## Comparison of crystals that contain iron by net spin moment per atom, shear modulus, longitudinal speed of sound and Debye temperature

The table below lists the net spin moment per atom, shear modulus, longitudinal speed of sound and Debye temperature of 17 crystals that contain iron. All values were calculated with PBEsol in VASP.

```json
[
  {"crystal": "TaFe3", "structure": "Fm-3m", "net moment per atom (μB)": 1.2, "shear modulus (GPa)": 93.5, "longitudinal speed of sound (km/s)": 5.578, "elastic Debye temperature (K)": 407.7},
  {"crystal": "FeCo2Si", "structure": "Heusler", "net moment per atom (μB)": 1.3, "shear modulus (GPa)": 84.3, "longitudinal speed of sound (km/s)": 6.620, "elastic Debye temperature (K)": 497.4},
  {"crystal": "AlFe3Co2", "structure": "P4/mmm", "net moment per atom (μB)": 1.6, "shear modulus (GPa)": 75.5, "longitudinal speed of sound (km/s)": 6.157, "elastic Debye temperature (K)": 466.2},
  {"crystal": "LiTiFePt", "structure": "F-43m", "net moment per atom (μB)": 0.1, "shear modulus (GPa)": 52.9, "longitudinal speed of sound (km/s)": 4.582, "elastic Debye temperature (K)": 330.0},
  {"crystal": "ZrFe2", "structure": "cubic Laves", "net moment per atom (μB)": 1.0, "shear modulus (GPa)": 70.5, "longitudinal speed of sound (km/s)": 5.739, "elastic Debye temperature (K)": 409.2},
  {"crystal": "MnFePdSi", "structure": "F-43m", "net moment per atom (μB)": 1.2, "shear modulus (GPa)": 71.4, "longitudinal speed of sound (km/s)": 6.093, "elastic Debye temperature (K)": 425.6},
  {"crystal": "NbFe3", "structure": "Cu3Au type", "net moment per atom (μB)": 0.7, "shear modulus (GPa)": 88.6, "longitudinal speed of sound (km/s)": 6.221, "elastic Debye temperature (K)": 456.7},
  {"crystal": "Fe3Sn", "structure": "Cu3Au type", "net moment per atom (μB)": 1.6, "shear modulus (GPa)": 69.5, "longitudinal speed of sound (km/s)": 5.401, "elastic Debye temperature (K)": 391.5},
  {"crystal": "FePdPt2", "structure": "P4/mmm", "net moment per atom (μB)": 1.1, "shear modulus (GPa)": 88.0, "longitudinal speed of sound (km/s)": 4.684, "elastic Debye temperature (K)": 322.0},
  {"crystal": "Fe3PdN", "structure": "Pm-3m", "net moment per atom (μB)": 1.6, "shear modulus (GPa)": 98.3, "longitudinal speed of sound (km/s)": 6.316, "elastic Debye temperature (K)": 502.8},
  {"crystal": "Fe3Cu", "structure": "Cu3Au type", "net moment per atom (μB)": 1.5, "shear modulus (GPa)": 84.0, "longitudinal speed of sound (km/s)": 5.680, "elastic Debye temperature (K)": 462.6},
  {"crystal": "GaFe3C", "structure": "Pm-3m", "net moment per atom (μB)": 0.6, "shear modulus (GPa)": 107.5, "longitudinal speed of sound (km/s)": 7.003, "elastic Debye temperature (K)": 559.8},
  {"crystal": "TaFe", "structure": "CsCl type", "net moment per atom (μB)": 0.4, "shear modulus (GPa)": 73.7, "longitudinal speed of sound (km/s)": 4.898, "elastic Debye temperature (K)": 318.2},
  {"crystal": "FeN", "structure": "I4/mmm", "net moment per atom (μB)": 0.0, "shear modulus (GPa)": 86.0, "longitudinal speed of sound (km/s)": 7.121, "elastic Debye temperature (K)": 577.0},
  {"crystal": "FePd", "structure": "WC type", "net moment per atom (μB)": 1.6, "shear modulus (GPa)": 74.0, "longitudinal speed of sound (km/s)": 5.360, "elastic Debye temperature (K)": 380.4},
  {"crystal": "Fe3Mo", "structure": "Cu3Au type", "net moment per atom (μB)": 0.4, "shear modulus (GPa)": 129.1, "longitudinal speed of sound (km/s)": 6.843, "elastic Debye temperature (K)": 541.2},
  {"crystal": "FePt2Mo", "structure": "P4/mmm", "net moment per atom (μB)": 0.8, "shear modulus (GPa)": 139.2, "longitudinal speed of sound (km/s)": 5.301, "elastic Debye temperature (K)": 405.5}
]
```

Of all entries, FeN has the highest Debye temperature (577.0 K) and TaFe has the lowest Debye temperature (318.2 K). There is a general tendency for a higher longitudinal speed of sound to go with a higher Debye temperature. Do not expect it to hold for every pair. Compare MnFePdSi with Fe3Cu. The longitudinal speed of sound is 6.093 km/s for MnFePdSi and 5.680 km/s for Fe3Cu, so MnFePdSi has the higher longitudinal speed of sound. Even so, its Debye temperature is lower: 425.6 K against 462.6 K.